# Table: net spin moment per atom and volume per atom of crystals of space group P-31m

This table covers 13 crystals of space group P-31m. It shows net spin moment per atom and volume per atom. These were computed with PBE, using VASP.

| crystal | net moment per atom (μB) | volume per atom (Å³) |
|---|---|---|
| Nb10FeSn7 | 0.12 | 19.2 |
| Ti10CoHg6 | 0.00 | 18.3 |
| Cr10FeSb6 | 0.79 | 17.4 |
| Ta10Ga7Ni | 0.00 | 16.4 |
| Mn4FeGe3 | 1.63 | 13.6 |
| V3MnFeGe3 | 0.00 | 13.4 |
| V10Ge6B | 0.00 | 13.4 |
| V10Si6B | 0.00 | 12.6 |
| CoCu4Si3 | 0.00 | 12.5 |
| MnFeCo3Si3 | 0.63 | 11.8 |
| Cr10Si6B | 0.35 | 11.5 |
| NiAs2O6 | 0.22 | 10.1 |
| TiCr2Mo3N6 | 0.18 | 9.4 |

Is volume per atom related to net spin moment per atom in this table? Not in any clear way. The volume per atom ranges from 9.4 Å³ for TiCr2Mo3N6 to 19.2 Å³ for Nb10FeSn7.